Poisson's ratio, entropy at 298 K, Grüneisen parameter and maximum zone-centre phonon frequency without LO shift of crystals of three elements

For 10 crystals of three elements, the Poisson's ratio, entropy at 298 K, Grüneisen parameter and maximum zone-centre phonon frequency without LO shift were calculated with PBEsol. The program used was VASP 6.6.1. The table below shows the results.

```
crystal            Poisson's ratio  entropy at 298 K (J/(K·mol of atoms))  Grüneisen parameter at 300 K  max. phonon at Γ, no LO shift (cm⁻¹)
LuAsO4 (I4_1/amd)             0.31                                     20                           0.7                                867.37
BaHI (P4/nmm)                 0.26                                     35                           1.7                                800.09
CaSb2O6 (P-31m)               0.28                                     18                           0.9                                647.68
Hf3NbC4 (Pm-3m)               0.20                                     19                           1.8                                597.04
AlInS2 (C2/c)                 0.29                                     35                           0.4                                493.42
CaRu2As2 (I4/mmm)             0.27                                     31                           1.6                                284.04
Ca2PCl (R-3m)                 0.25                                     32                           1.7                                275.80
TaRh2Ir (P4/mmm)              0.25                                     33                           2.3                                225.15
K4CdBi2 (R-3m)                0.30                                     53                           1.1                                193.88
K2AuBi (Cmcm)                 0.30                                     53                           1.4                                154.88
```

Among these crystals, the Poisson's ratio ranges from 0.20 for Hf3NbC4 to 0.31 for LuAsO4. In general, the Poisson's ratio is lower where the Grüneisen parameter is larger, although there are exceptions. The tendency does not hold for K2AuBi and CaSb2O6. For K2AuBi, the Grüneisen parameter is 1.4 and the Poisson's ratio is 0.30. For CaSb2O6, they are 0.9 and 0.28. So K2AuBi has the larger Grüneisen parameter but the higher Poisson's ratio.